Volume per atom and density in crystals of space group Cm, computed values

This table holds the volume per atom and density of 20 crystals of space group Cm. The numbers come from SevenNet-l3i5 calculations run in SevenNet 0.13.0. No calculation is needed for the mean atomic mass. The formula gives it. Some of these crystals are known only on paper. These calculations do not tell us which ones can be made.

```
crystal       volume per atom (Å³)  mean atomic mass (u)  density (g/cm³)
Cd3HgTe2S2                   31.18                107.14            5.706
Sc3Al2InN6                   10.81                 32.31            4.965
Ga3As2P                      22.66                 65.00            4.762
AlGa4SbAs2P2                 23.55                 63.94            4.509
LuZrAuPt3                    18.55                174.73           15.644
Ga3InSb2AsP                  27.16                 84.18            5.147
MgZn2CdO4                    13.45                 41.43            5.117
Al3Ga5N8                     11.31                 33.85            4.972
WGeO5                        12.19                 48.07            6.547
SiGe2Sn                      25.43                 73.01            4.768
Si7Ge                        20.81                 33.65            2.686
GaAlP2                       20.79                 39.66            3.168
Nb2O5                        13.50                 37.97            4.669
Al3Ga2InSb6                  31.07                 88.81            4.747
Si7Sn                        22.04                 39.41            2.969
Cd3SeS2                      27.45                 80.05            4.843
MgSnO2                       16.08                 43.75            4.517
Zn2SnO3                      14.57                 49.58            5.652
Al3InSb2AsP                  27.53                 68.15            4.111
Al5GaSb6                     30.18                 77.93            4.287
```

Compare the mean atomic mass and volume per atom columns. Mostly, where the mean atomic mass is higher, the volume per atom is larger too. Take LuZrAuPt3 and Al3InSb2AsP. The mean atomic mass of LuZrAuPt3 is higher (174.73 u vs. 68.15 u), but its volume per atom is smaller (18.55 Å³ vs. 27.53 Å³). This goes against the trend. Take the 5 crystals that contain oxygen. On average, their volume per atom is 13.96 Å³. The other crystals average 23.37 Å³.